## A table of crystals of space group C222 with volume per atom and density of states near the Fermi level

So we have 16 crystals of space group C222. For each, the table shows the volume per atom and density of states near the Fermi level, calculated with r2SCAN. The code was the unnamed code.

| crystal | volume per atom (Å³) | DOS within 0.2 eV of the Fermi level (states/eV per atom) |
|---|---|---|
| AuSn2Bi2 | 27.975 | 0.51 |
| AuPtSn8 | 24.752 | 0.36 |
| CuAuSn8 | 24.642 | 0.40 |
| NiAuSn8 | 24.092 | 0.37 |
| ZnNiSn8 | 24.079 | 0.42 |
| CoAuSn8 | 23.695 | 0.36 |
| TaW2Ge6 | 15.381 | 0.32 |
| TaV2Ge6 | 15.010 | 0.47 |
| Ti2NbSi4Ge2 | 14.758 | 0.29 |
| Ti2TaSi4Ge2 | 14.698 | 0.28 |
| Ti2TaSi6 | 14.113 | 0.28 |
| Zr2CoNi2RuSi4 | 13.993 | 0.40 |
| Ti2MoSi6 | 13.704 | 0.27 |
| NbMo2Si6 | 13.695 | 0.27 |
| Ti2WSi6 | 13.689 | 0.26 |
| TiMo2Si6 | 13.506 | 0.34 |

Now compare the volume per atom with the density of states near the Fermi level. A larger volume per atom mostly comes with a higher density of states near the Fermi level. Here's an exception. The volume per atom of AuPtSn8, 24.752 Å³, is larger than the 15.010 Å³ of TaV2Ge6. Even so, the density of states near the Fermi level of AuPtSn8 is lower: 0.36 states/eV per atom, where TaV2Ge6 has 0.47 states/eV per atom. There are 6 crystals here that contain tin. On average their volume per atom is 24.872 Å³, against 14.255 Å³ for the remaining ones.